The table below lists the mean nearest-neighbour distance and maximum zone-centre phonon frequency without LO shift of 6 crystals that contain magnesium, which I calculated with SCAN in VASP.

```
crystal	structure	mean nearest-neighbour distance (Å)	max. phonon at Γ, no LO shift (cm⁻¹)
MgO	zinc blende	1.97	519
MgO	P6_3/mmc	2.00	557
KMgH3	cubic perovskite	2.15	1173
MgS	zinc blende	2.44	343
Mg2Si	antifluorite	2.73	291
Mg2Sn	antifluorite	2.93	221
```

Where the mean nearest-neighbour distance is larger, the maximum zone-centre phonon frequency without LO shift is mostly lower. Not every pair fits. For KMgH3 and MgO (zinc blende) the mean nearest-neighbour distance is 2.15 Å and 1.97 Å, the maximum zone-centre phonon frequency without LO shift 1173 cm⁻¹ and 519 cm⁻¹, so KMgH3 has the higher maximum zone-centre phonon frequency without LO shift in spite of its larger mean nearest-neighbour distance. If we sort the table by mean nearest-neighbour distance, MgO (zinc blende) comes at one end with 1.97 Å and Mg2Sn at the other with 2.93 Å.